### Calculated values: substitution energy, maximum gap near the Fermi level and change in volume per atom of point defects in crystals that contain molybdenum

Calculation setup: rev-vdW-DF2, code VASP. The table gives substitution energy, maximum gap near the Fermi level and change in volume per atom for 11 point defects in crystals that contain molybdenum.

```
crystal    crystal structure                                                                defect  substitution energy (eV)  max. gap near the Fermi level (eV)  change in volume (%)
MoSe2                    R3m                                            As-doped, cell of 36 atoms                      1.36                                0.68                 -1.35
WMoTe3S                 P3m1                                             I-doped, cell of 24 atoms                      1.22                                0.38                  3.99
WMoO4                  P-6m2    Cr-doped, +2% biaxial strain in the (0001) plane, cell of 24 atoms                      0.84                                0.26                 -0.82
Mo4Te5Se3                 Pm                                            Br-doped, cell of 24 atoms                      0.77                                0.52                  0.45
MoTe2               P6_3/mmc                                             I-doped, cell of 24 atoms                      0.59                                0.58                 -0.15
Mo2TeSe3               P-6m2                                            Cl-doped, cell of 36 atoms                     -0.38                                0.45                 -1.42
WMoTe4                 P-6m2                                            Se-doped, cell of 24 atoms                     -0.55                                0.74                 -1.15
MoO3                  P2_1/m                                            Ta-doped, cell of 32 atoms                     -0.64                                1.42                  0.48
WMoTe2Se2               P3m1                                            Ta-doped, cell of 24 atoms                     -0.73                                0.50                  0.38
WMoS4                  P-6m2  Nb-doped, +1.6% biaxial strain in the (0001) plane, cell of 24 atoms                     -0.87                                0.32                 -1.03
WMoSe4                 P-3m1                                            Nb-doped, cell of 36 atoms                     -0.89                                0.55                  0.33
```

The maximum gap near the Fermi level of Ta-doped MoO3 is the largest in the set (1.42 eV), and that of Cr-doped WMoO4 is the smallest (0.26 eV). Sorted by maximum gap near the Fermi level, the substitution energy values are scattered without a clear pattern. For the 6 entries that contain tungsten, the average maximum gap near the Fermi level comes to 0.46 eV, and for the remainder to 0.73 eV. Defect energies are for neutral defects, with atoms exchanged with the pure elements.